### Data set of volume per atom, formation energy and longitudinal speed of sound for crystals of space group Pm

The volume per atom, formation energy and longitudinal speed of sound given here for 10 crystals of space group Pm were obtained by calculation, using MACE-MPA-0 as implemented in MACE 0.3.16. The mean atomic mass needs no calculation. It is given by the formula of each crystal.

| crystal | volume per atom (Å³) | formation energy (eV/atom) | longitudinal speed of sound (km/s) | mean atomic mass (u) |
|---|---|---|---|---|
| Sb3As5Te6 | 28.8 | −0.03 | 3.0 | 107.5 |
| AlGaSbP | 24.8 | −0.31 | 5.1 | 62.4 |
| MgZn3Se4 | 24.6 | −0.85 | 4.3 | 67.0 |
| ScZrAg3Hg3 | 20.4 | −0.14 | 3.1 | 132.7 |
| NiAg2Sn | 17.3 | 0.04 | 3.1 | 98.3 |
| ZrPd3Si2Ge2 | 16.7 | −0.44 | 4.3 | 76.5 |
| ZrTi2TaSi4 | 15.7 | −0.72 | 6.6 | 60.0 |
| Zr3HfSi2C2 | 14.6 | −0.40 | 5.9 | 66.5 |
| HfCo3Si4 | 12.4 | −0.48 | 5.7 | 58.5 |
| Fe2CoNiB4 | 7.8 | −0.33 | 7.6 | 34.1 |

The mean atomic mass and the longitudinal speed of sound tend to run in opposite directions here: a higher mean atomic mass usually comes with a lower longitudinal speed of sound. Compare ScZrAg3Hg3 with Sb3As5Te6. Although ScZrAg3Hg3 has the higher mean atomic mass (132.7 u, against 107.5 u for Sb3As5Te6), its longitudinal speed of sound of 3.1 km/s is higher than the 3.0 km/s of Sb3As5Te6. The longitudinal speed of sound ranges from 3.0 km/s for Sb3As5Te6 to 7.6 km/s for Fe2CoNiB4. Calculations of this kind do not show whether all of these crystals can be made, and some of them exist only on paper.